For 9 point defects in crystals that contain germanium, the substitution energy, distance to the site's neighbours and change in volume per atom were computed at the PBEsol level with GPAW 26.7.0. The table gives the results.

| crystal | crystal structure | defect | substitution energy (eV) | mean distance to neighbours (Å) | change in volume (%) |
|---|---|---|---|---|---|
| SiGe7 | R3 | B-doped, cell of 32 atoms | 0.621 | 2.126 | -2.8 |
| Si10GeSn5 | P2 | Mg-doped, cell of 32 atoms | 1.090 | 2.590 | -0.1 |
| SiGe2 | Imm2 | Mn-doped, cell of 30 atoms | 2.051 | 2.402 | 0.1 |
| Si5Ge2 | R3m | Ga-doped, cell of 42 atoms | 0.518 | 2.407 | 0.4 |
| SiGe3 | P6_3mc | Al-doped, −1.6% biaxial strain in the (0001) plane, cell of 32 atoms | 0.494 | 2.413 | 0.6 |
| SiGeO4 | Cmmm | N-doped, cell of 24 atoms | 4.456 | 1.868 | 0.8 |
| Si3Ge12Sn | Pm | In-doped, cell of 32 atoms | 0.763 | 2.615 | 1.3 |
| Si3Ge2 | Imm2 | Mg-doped, cell of 30 atoms | 1.847 | 2.559 | 1.8 |
| Ge3C | P-4m2 | Al-doped, cell of 32 atoms | -0.658 | 2.378 | 4.6 |

No crystal in the table exceeds the substitution energy of N-doped SiGeO4, and none falls below that of Al-doped Ge3C. In these data, the change in volume per atom does not follow the substitution energy in any clear way. The defects are neutral, and their energies are for atoms exchanged with the pure elements.